This table records the distance to the site's neighbours and substitution energy calculated for 14 point defects in crystals that contain zinc. The unnamed code was used with r2SCAN throughout.

```
crystal,crystal structure,defect,mean distance to neighbours (Å),substitution energy (eV)
Cu2ZnSnSe4,I-42m,"Li-doped, cell of 40 atoms",2.49,-1.8
Ba3Zn2Au2P4,P-3m1,"Al-doped, cell of 44 atoms",2.48,0.0
ZnCu2GeTe4,I-4,"Cd-doped, cell of 32 atoms",2.79,0.2
LaYZn5Pd5,P3m1,"In-doped, cell of 36 atoms",2.77,0.2
ZnCdSi2P4,I-4,"Hg-doped, cell of 40 atoms",2.54,0.6
ZnH2O2,–,"In-doped, sheet, cell of 45 atoms",2.16,0.9
InGaZnO4,R3m,"Fe-doped, cell of 49 atoms",1.96,1.2
Cu2ZnSnS4,Pmn2_1,"In-doped, cell of 32 atoms",2.47,1.3
ZnGa2S4,P-42m,"P-doped, cell of 28 atoms",2.32,2.0
Zn2GaNO2,Cmc2_1,"Pb-doped, cell of 36 atoms",2.22,3.9
ZnS,P6_3mc,"As-doped, cell of 32 atoms",2.57,4.3
ZnO,rock salt,"Se-doped, cell of 54 atoms",2.36,4.4
ZnTe,zinc blende,"W-doped, cell of 32 atoms",2.64,4.8
Mg2ZnCdO4,P4/mmm,"P-doped, cell of 32 atoms",2.39,7.1
```

The substitution energy and the distance to the site's neighbours appeared unrelated across the table. No crystal in the table had a distance to the site's neighbours above that of Cd-doped ZnCu2GeTe4, which was 2.79 Å, or below that of Fe-doped InGaZnO4, which was 1.96 Å. The 3 crystals that contain gallium had a mean distance to the site's neighbours of 2.17 Å, the others one of 2.51 Å.